## Maximum instantaneous d-shell moment and quasiparticle mass enhancement of crystals of the Cu3Au type

Using w2dynamics 1.1.5 on the bands of Quantum ESPRESSO 7.5 with PBEsol+DMFT, the maximum instantaneous d-shell moment and quasiparticle mass enhancement were calculated for 11 crystals of the Cu3Au type. The table shows the results. Before these calculations, the structures had been relaxed with another method, r2SCAN. DMFT describes the paramagnet at 600 K. One column is not a calculated result: the mean atomic mass, which is fixed by the formula.

\begin{tabular}{lrrr}
\hline
crystal & mean atomic mass (u) & max. instantaneous moment of a d shell (μB) & mass enhancement \\
\hline
Ni3Pd & 70.62 & 1.046 & 2.741 \\
GaNi3 & 61.45 & 1.012 & 1.717 \\
AlNi3 & 50.77 & 0.999 & 1.656 \\
Pd3Ru & 105.08 & 1.846 & 1.656 \\
Ti3Sn & 65.58 & 1.700 & 1.350 \\
Ti3In & 64.61 & 1.698 & 1.322 \\
Ti3Al & 42.65 & 1.678 & 1.265 \\
Ti3Ga & 53.33 & 1.672 & 1.258 \\
PtRh3 & 125.95 & 1.318 & 1.200 \\
Rh3Sb & 107.62 & 1.226 & 1.167 \\
TiAl3 & 32.20 & 1.655 & 1.129 \\
\hline
\end{tabular}

In this table, no clear link between the maximum instantaneous d-shell moment and the quasiparticle mass enhancement can be seen. For the maximum instantaneous d-shell moment, the extremes are Pd3Ru at 1.846 μB and AlNi3 at 0.999 μB. For the 3 crystals that contain nickel, the maximum instantaneous d-shell moment averages 1.019 μB. The other crystals average 1.599 μB.